For 11 crystals that contain phosphorus, I calculated the bulk modulus and formation energy with LDA as implemented in CP2K. The results are collected in the following table. Note on the mean atomic mass: it follows from the formula and does not depend on the calculations.

```
crystal     structure  bulk modulus (GPa)  formation energy (eV/atom)  mean atomic mass (u)
Cd2AsP3            C2                54.8                     -0.0624                 65.44
GaIn2Sb2P       I-4m2                56.1                     -0.1290                 95.64
AgBiPI            R3m                57.5                     -0.1166                118.68
In4As3P          Amm2                62.1                     -0.2063                 89.38
As3P             R-3m                62.8                      0.0223                 63.93
In3As2P         I-4m2                62.9                     -0.2072                 87.55
Cd2Sn2AsP3         C2                65.7                     -0.0740                 78.76
GaIn2As2P       I-4m2                66.9                     -0.2396                 80.03
AlSb2P3         P-3m1                90.8                     -0.0117                 60.57
Ga4P3N          P-43m               105.3                     -0.3658                 48.23
B4P3N           P-43m               200.0                     -0.4226                 18.77
```

As a rule, though with some exceptions, I find a lower bulk modulus for crystals whose mean atomic mass is higher. For In4As3P and Cd2AsP3, the trend is reversed: In4As3P has the higher mean atomic mass of the two (89.38 u and 65.44 u), but the bulk modulus of In4As3P (62.1 GPa) is higher than that of Cd2AsP3 (54.8 GPa). A similar departure occurs for GaIn2As2P relative to As3P: the mean atomic mass is higher for GaIn2As2P (80.03 u versus 63.93 u), but the bulk modulus is higher for GaIn2As2P (66.9 GPa versus 62.8 GPa). In this set, the bulk modulus is highest for B4P3N and lowest for Cd2AsP3.

Calculations of this kind cannot tell whether every crystal listed here can be synthesised, and some are known only as computed structures.